### Films that contain germanium: ionisation energy, electron affinity and band gap

We calculated the ionisation energy, electron affinity and band gap of 8 films that contain germanium. The method was r2SCAN, and the program was GPAW 26.7.0. The atomic positions and cell shapes were taken from a prior PBEsol relaxation.

| crystal | crystal structure | film | ionisation energy (eV) | electron affinity (eV) | band gap (eV) |
|---|---|---|---|---|---|
| Si5Ge(010) | Imm2 | 17.4 Å, H-capped | 4.67 | 3.66 | 1.02 |
| Ge3Pb2Te5(11-20) | – | 10 Å, Pb at the surface | 4.01 | 3.69 | 0.32 |
| GeSnO4(010) | Cmmm | 6.6 Å | 8.06 | 6.21 | 1.84 |
| TiNiGe(110) | – | 8 Å, Ge at the surface | 4.22 | 4.06 | 0.17 |
| Si3GeBr(010) | – | 13 Å, H-capped, Br at the surface | 5.50 | 4.82 | 0.68 |
| SnGeSiC(11-20) | P3m1 | 7.4 Å | 4.73 | 4.25 | 0.47 |
| GeO2(100) | rutile | 11.1 Å | 8.83 | 6.16 | 2.67 |
| Si3Ge(010) | Imm2 | 12.8 Å, H-capped | 4.58 | 3.78 | 0.81 |

The band gap of GeO2(100) is the largest in this set, at 2.67 eV. At the other end, TiNiGe(110) has a band gap of 0.17 eV. In this table, band gap and ionisation energy mostly rise together. A few crystals may depart from this. The trend does not hold for Si5Ge(010) and Si3GeBr(010). Si5Ge(010) has a larger band gap than Si3GeBr(010) (1.02 eV and 0.68 eV). Its ionisation energy of 4.67 eV is still lower than the 5.50 eV of Si3GeBr(010).